The table lists the elastic constant C13, minimum optical phonon frequency and elastic constant C44 of 9 crystals that contain cadmium, calculated with PET-OMat-S in UPET 0.3.1.

| crystal | structure | C13 (GPa) | min. optical phonon at Γ (cm⁻¹) | C44 (GPa) |
|---|---|---|---|---|
| YCd2Si2 | P-3m1 | 41.1 | 74 | 21.77 |
| MgCdS2 | P3m1 | 38.4 | 65 | 16.98 |
| Cd4Se3S | P3m1 | 32.4 | 29 | 13.88 |
| Mg2Cd4SeS5 | P3m1 | 36.9 | 28 | 15.77 |
| MgCd2Te3 | P3m1 | 23.4 | 26 | 10.80 |
| Cd2HgTe2S | P3m1 | 25.0 | 22 | 12.71 |
| MnCd4Te4Se | R3m | 24.0 | 21 | 11.66 |
| Mg2Zn5CdSe8 | R3m | 30.8 | 21 | 18.50 |
| Mg6CdTe4Se3 | R3m | 25.2 | 20 | 11.30 |

- A higher minimum optical phonon frequency is mostly accompanied by a higher elastic constant C13 in this table.
- MgCd2Te3 and Mg6CdTe4Se3 do not follow this trend. MgCd2Te3 has the higher minimum optical phonon frequency (26 cm⁻¹ against 20 cm⁻¹), but its elastic constant C13 is lower (23.4 GPa against 25.2 GPa).
- The 5 crystals that contain selenium have a mean minimum optical phonon frequency of 24 cm⁻¹, compared with 47 cm⁻¹ for the others.
- With 74 cm⁻¹, the minimum optical phonon frequency of YCd2Si2 is the highest in the set. With 20 cm⁻¹, that of Mg6CdTe4Se3 is the lowest.